### Calculated surface energy and mean nearest-neighbour distance for films with (001) faces

I calculated the surface energy and mean nearest-neighbour distance of 9 films with (001) faces with PBEsol in GPAW, and the table below lists the results.

\begin{tabular}{lrrrr}
\hline
crystal & crystal structure & film & surface energy (J/m²) & mean nearest-neighbour distance (Å) \\
\hline
In(001) & I4/mmm & 6.7 Å & 0.47 & 3.2540 \\
ZrSiSe(001) & P4/nmm & 16.7 Å & 0.29 & 2.6866 \\
Mo(001) & bcc & 11.0 Å & 3.61 & 2.6530 \\
PtRu2(001) & Immm & 8.2 Å & 3.60 & 2.5900 \\
CoPt(001) & Pmma & 18.2 Å & 2.12 & 2.5732 \\
FeCo(001) & P2/c & 8.0 Å & 2.88 & 2.3345 \\
Sc4InN5(001) & I4/m & 6.8 Å & 1.25 & 2.1887 \\
HfTiO4(001) & P2\_1 & 15.1 Å & 2.60 & 1.9759 \\
CaSO4(001) & Cmcm & 3.5 Å & 0.40 & 1.6402 \\
\hline
\end{tabular}

Knowing the mean nearest-neighbour distance of a crystal in this table tells me little about its surface energy. The mean nearest-neighbour distance ranges from 1.6402 Å for CaSO4(001) to 3.2540 Å for In(001). A similar mean nearest-neighbour distance does not mean a similar surface energy here: PtRu2(001) has 2.5900 Å and 3.60 J/m², CoPt(001) has 2.5732 Å and 2.12 J/m².